Calculated band gap and volume per atom for crystals of space group Cmm2 that contain oxygen

The table below lists the band gap and volume per atom of 6 crystals of space group Cmm2 that contain oxygen, calculated with PBEsol in VASP.

| crystal | band gap (eV) | volume per atom (Å³) |
|---|---|---|
| Zr2HfTiO8 | 2.589 | 12.021 |
| HfTi2Pb3O9 | 2.060 | 13.034 |
| TaVIr2O8 | 0.282 | 10.682 |
| Hf2VMoO8 | 0.000 | 11.404 |
| W2SiGeO8 | 0.000 | 9.820 |
| Ti2NbVO8 | 0.000 | 10.573 |

A mean band gap of 0.094 eV was found for the 3 crystals that contain vanadium, compared with 1.550 eV for the remainder. A larger volume per atom mostly went together with a larger band gap. HfTi2Pb3O9 and Zr2HfTiO8 went against this trend. HfTi2Pb3O9 had the larger volume per atom of the two (13.034 Å³ against 12.021 Å³), yet its band gap was smaller: 2.060 eV against 2.589 eV.

It was taken into account that PBEsol usually gives band gaps below the measured values.